**Calculated density and formation energy of crystals that contain chlorine**

This table collects calculated density and formation energy for 8 crystals that contain chlorine, obtained with PET-OMat-S as implemented in UPET 0.3.1. Unlike the other columns, the mean atomic mass follows from the formula alone and was not calculated.

| crystal | density (g/cm³) | formation energy (eV/atom) | mean atomic mass (u) |
|---|---|---|---|
| Ca2SbCl (P3m1) | 2.8 | −1.54 | 59.3 |
| BaCeNCl3 (Ima2) | 4.2 | −2.16 | 66.3 |
| BaBi2Cl8 (C2/m) | 4.7 | −1.55 | 76.3 |
| Cd2PCl (R-3m) | 5.2 | −0.40 | 72.8 |
| K2LiScCl6 (Fm-3m) | 2.2 | −2.19 | 34.3 |
| KCuCl2 (P4/mmm) | 2.9 | −1.01 | 43.4 |
| Cs2AgSbCl6 (Fm-3m) | 3.7 | −1.47 | 70.8 |
| ScTaP2Cl2 (R-3m) | 5.2 | −0.54 | 59.8 |

There is a tendency for the mean atomic mass to be higher where the density is higher. For ScTaP2Cl2 and Cs2AgSbCl6, the tendency is reversed. Although ScTaP2Cl2 has the higher density (5.2 g/cm³ against 3.7 g/cm³), its mean atomic mass of 59.8 u is lower than that of Cs2AgSbCl6, 70.8 u. The lower density of Cs2AgSbCl6 comes from its volume per atom, 31.85 Å³ compared with 18.95 Å³ for ScTaP2Cl2. This outweighs its heavier atoms. Not all of these crystals need to be makeable, and calculations of this kind do not settle the question. Some exist only on paper.